## Calculated density of states near the Fermi level and formation energy for crystals of space group Immm

The table below gives the density of states near the Fermi level and formation energy for 15 crystals of space group Immm. All numbers come from PBEsol calculations run in VASP.

| crystal | DOS within 0.2 eV of the Fermi level (states/eV per atom) | formation energy (eV/atom) |
|---|---|---|
| Co3P4 | 0.69 | -0.21 |
| Co2NiCuSn2 | 1.04 | 0.03 |
| Ag2Au3 | 0.25 | -0.04 |
| ZrTi2C3 | 0.15 | -0.85 |
| AlCoCu2 | 0.68 | -0.14 |
| Zn2PbSe3 | 0.16 | -0.39 |
| Mn2CoO3 | 0.55 | -1.06 |
| HfTa2V2C5 | 0.37 | -0.65 |
| Al2Ni | 0.27 | -0.40 |
| Zr2VN3 | 0.50 | -1.63 |
| In3Pd | 0.41 | -0.24 |
| MgHg2Se3 | 0.34 | -0.44 |
| In3Cu | 0.38 | 0.06 |
| TiPd2 | 0.56 | -0.64 |
| Al3Ga2 | 0.39 | 0.01 |

The highest formation energy in the table belongs to In3Cu (0.06 eV/atom). The lowest formation energy belongs to Zr2VN3 (-1.63 eV/atom). Knowing the density of states near the Fermi level of a crystal in this table does not help much to guess its formation energy. I split the table into two groups. The 3 crystals that contain copper have a mean formation energy of -0.02 eV/atom. For the rest, the mean is -0.55 eV/atom.